### Computed Fermi velocity, volume per atom and density of states near the Fermi level of crystals of two elements

Calculated here with SOGGA in VASP: Fermi velocity, volume per atom and density of states near the Fermi level of 16 crystals of two elements, one row per crystal.

```
crystal     structure  mean Fermi velocity (×10⁵ m/s)  volume per atom (Å³)  DOS within 0.2 eV of the Fermi level (states/eV per atom)
ZnTe        rock salt                           7.003                22.229                                                      0.490
In2Pt    antifluorite                          11.548                21.339                                                      0.372
Cd2Pt    antifluorite                          10.350                20.993                                                      0.314
PdTe        NiAs type                           5.968                20.701                                                      0.498
PtSn        NiAs type                          10.493                19.797                                                      0.355
PtS       zinc blende                           6.167                18.789                                                      0.866
MnSe        NiAs type                           3.911                16.865                                                      0.803
Nb3W            Fm-3m                           6.108                16.798                                                      1.049
Nb3Mo           Fm-3m                           5.953                16.687                                                      1.043
AgPt           P4/nmm                           4.061                15.480                                                      0.876
PtS         rock salt                          10.902                15.153                                                      0.459
NbSi             Cmcm                           5.118                14.989                                                      0.547
TiPd             Pmma                           2.980                14.949                                                      1.176
V3W             Fm-3m                           4.476                13.560                                                      1.337
CoNi3      Cu3Au type                           2.213                10.292                                                      1.506
CoO         rock salt                           1.344                 8.931                                                      1.968
```

The largest volume per atom in the table belongs to ZnTe (22.229 Å³), the smallest volume per atom to CoO (8.931 Å³). As a rule, though with exceptions, the volume per atom is smaller in crystals whose density of states near the Fermi level is higher. Not every pair follows the tendency. The density of states near the Fermi level of PtS (zinc blende) is higher than that of PtS (rock salt) (0.866 states/eV per atom versus 0.459 states/eV per atom), while its volume per atom of 18.789 Å³ is larger than the 15.153 Å³ of PtS (rock salt).